**Calculated volume per atom, lattice parameter c and lattice parameter b across crystals of space group Ibam that contain rhodium**

The table below lists volume per atom, lattice parameter c and lattice parameter b for 6 crystals of space group Ibam that contain rhodium, all calculated with PBE in VASP.

| crystal | volume per atom (Å³) | c (Å) | b (Å) |
|---|---|---|---|
| La2Mn2RhSi5 | 17.30 | 5.792 | 12.11 |
| Lu2NiRh2Ge5 | 17.33 | 5.880 | 11.71 |
| Tm2V5Rh3 | 17.57 | 5.883 | 11.94 |
| Dy2V5Rh3 | 17.76 | 5.906 | 11.99 |
| Er2Fe2RhSn5 | 20.84 | 6.185 | 13.21 |
| TiFe2Pt3Rh2 | 14.43 | 7.834 | 10.83 |

If you compare crystals two at a time, the one with the larger lattice parameter b mostly also has the larger volume per atom. The tendency does not hold for La2Mn2RhSi5 and Tm2V5Rh3. The lattice parameter b is 12.11 Å for La2Mn2RhSi5 and 11.94 Å for Tm2V5Rh3, while the volume per atom is 17.30 Å³ and 17.57 Å³ respectively, so the volume per atom of La2Mn2RhSi5 is smaller. The largest lattice parameter b in the table belongs to Er2Fe2RhSn5 (13.21 Å), the smallest to TiFe2Pt3Rh2 (10.83 Å).